# Computed density of states near the Fermi level and Fermi velocity of crystals of two elements

Values of density of states near the Fermi level and Fermi velocity were calculated for 9 crystals of two elements using rSCAN in Quantum ESPRESSO and are tabulated here. All structures had previously been relaxed with r2SCAN. The mean atomic mass is computed from the formula and is not an output of the calculations.

```
crystal            DOS within 0.2 eV of the Fermi level (states/eV per atom)  mean Fermi velocity (×10⁵ m/s)  mean atomic mass (u)
TiAg (P4/nmm)                                                           0.38                            4.79                  77.9
PtRu (P4/mmm)                                                           1.32                            4.92                 148.1
LaCu2 (P6/mmm)                                                          0.56                            5.89                  88.7
YS (rock salt)                                                          0.44                            9.00                  60.5
RbO (zinc blende)                                                       4.84                            0.61                  50.7
CuO (P4_2/mmc)                                                          0.53                            3.11                  39.8
TiH2 (I4/mmm)                                                           0.33                            2.75                  16.6
KS (NiAs type)                                                          1.16                            2.72                  35.6
TiPd (Pmma)                                                             1.04                            3.23                  77.1
```

Crystals with a higher mean atomic mass tend to have a higher Fermi velocity as well, though not without exception. TiAg is an exception to this: its mean atomic mass is higher than that of YS (77.9 u against 60.5 u), yet its Fermi velocity is lower (4.79 ×10⁵ m/s against 9.00 ×10⁵ m/s). Across the table, YS is at the top end of the Fermi velocity range with 9.00 ×10⁵ m/s, and RbO is at the bottom end with 0.61 ×10⁵ m/s.